### Point defects in crystals that contain antimony: computed density of states near the Fermi level and distance to the site's neighbours

Below you will find density of states near the Fermi level and distance to the site's neighbours of 10 point defects in crystals that contain antimony. The numbers come from PBE calculations run in the unnamed code.

```
crystal	crystal structure	defect	DOS within 0.4 eV of the Fermi level (states/eV per atom)	mean distance to neighbours (Å)
Zn2CdSb2P4	P-42m	Cu-doped, cell of 36 atoms	0.245	2.55
Ga7Sb6As	R3m	16.7% Se	0.158	2.62
FeMoSbP	Pm	12.5% W	0.797	2.70
In2SbP	R3m	25% Cd	0.234	2.77
CrSb2	Pnnm	Sn-doped, cell of 24 atoms	0.480	2.81
Ga2BiSb	R3m	25% Te	0.182	2.82
Ga4In2Sb5P	Pm	Te-doped, cell of 24 atoms	0.126	2.84
LaZnSbS	P4/nmm	Sr-doped, cell of 32 atoms	0.214	2.89
Ag6SnSb	Pmm2	Al-doped, cell of 32 atoms	0.280	2.94
La4BiSb	I4mm	Sn-doped, cell of 30 atoms	1.230	3.40
```

The density of states near the Fermi level is highest for Sn-doped La4BiSb, at 1.230 states/eV per atom, and lowest for Te-doped Ga4In2Sb5P, at 0.126 states/eV per atom. We could not find any clear link between distance to the site's neighbours and density of states near the Fermi level in these results. The 3 crystals that contain gallium have a mean density of states near the Fermi level of 0.155 states/eV per atom, against 0.497 states/eV per atom for the rest.